Calculated density of states near the Fermi level, lattice parameter a and Fermi velocity of crystals with the fcc structure

For 8 crystals with the fcc structure, density of states near the Fermi level, lattice parameter a and Fermi velocity were computed at the LDA level using CP2K and are summarized in the table.

```
crystal  DOS within 0.2 eV of the Fermi level (states/eV per atom)  a (Å)  mean Fermi velocity (×10⁵ m/s)
La                                                            1.70   5.19                           4.456
Mo                                                            1.17   3.94                           5.795
Bi                                                            0.69   4.93                          13.205
Co                                                            1.10   3.44                           3.947
K                                                             0.75   6.45                           8.020
Sn                                                            0.51   4.71                          15.712
Sb                                                            0.68   4.72                          14.070
Cu                                                            0.29   3.54                          11.298
```

A higher Fermi velocity is mostly accompanied by a lower density of states near the Fermi level. Compared with Cu, Sb has a higher Fermi velocity (14.070 ×10⁵ m/s against 11.298 ×10⁵ m/s), while its density of states near the Fermi level is higher (0.68 states/eV per atom against 0.29 states/eV per atom). La has the highest density of states near the Fermi level in the table (1.70 states/eV per atom), and Cu has the lowest density of states near the Fermi level (0.29 states/eV per atom).